The volume per atom and density of crystals of space group P-3m1 from calculation

For 15 crystals of space group P-3m1, the table gives the volume per atom and density as calculated with PBE in GPAW 26.7.0. The column of mean atomic mass comes from the formula, not from the calculations.

```
crystal     mean atomic mass (u)  volume per atom (Å³)  density (g/cm³)
SiCO4                         17                 14.12              2.0
Li2PdC2                       29                 13.45              3.6
Sr2ZrSnS6                     58                 25.19              3.8
Ba2MgBr6                      86                 35.20              4.1
InTl2CuCl6                    80                 28.33              4.7
Zr2P2S                        55                 18.93              4.8
Sn3Te2S                      107                 29.84              6.0
Ba3Zr2TiO9                    52                 14.36              6.1
Tl2SnF6                       71                 18.23              6.5
MnCdTe2                      106                 26.58              6.6
CoNiTe4                      105                 23.06              7.5
Lu2GaInO6                     63                 13.88              7.5
TaNb2C3                       67                 11.22              9.9
Hg3Bi2                       204                 33.98             10.0
CrRe2                        141                 14.09             16.7
```

The crystals with a higher density mostly also have a higher mean atomic mass. Against this tendency, TaNb2C3 has a higher density than Sn3Te2S (9.9 g/cm³ and 6.0 g/cm³) and still a lower mean atomic mass (67 u and 107 u).

Since density is mean atomic mass over volume per atom, the larger volume per atom of Sn3Te2S (29.84 Å³, compared with 11.22 Å³ for TaNb2C3) outweighs its heavier atoms and makes it less dense. The same holds for Ba3Zr2TiO9 and Ba2MgBr6: although the density of Ba3Zr2TiO9 (6.1 g/cm³) is higher than that of Ba2MgBr6 (4.1 g/cm³), the mean atomic mass of Ba3Zr2TiO9 (52 u) is lower than that of Ba2MgBr6 (86 u). With a volume per atom of 35.20 Å³ against 14.36 Å³ for Ba3Zr2TiO9, Ba2MgBr6 has the lower density even though its atoms are heavier. Of all entries, CrRe2 has the highest density and SiCO4 the lowest density, with 16.7 g/cm³ and 2.0 g/cm³. The volumes calculated with PBE usually exceed measured ones slightly, so the densities are slightly underestimated.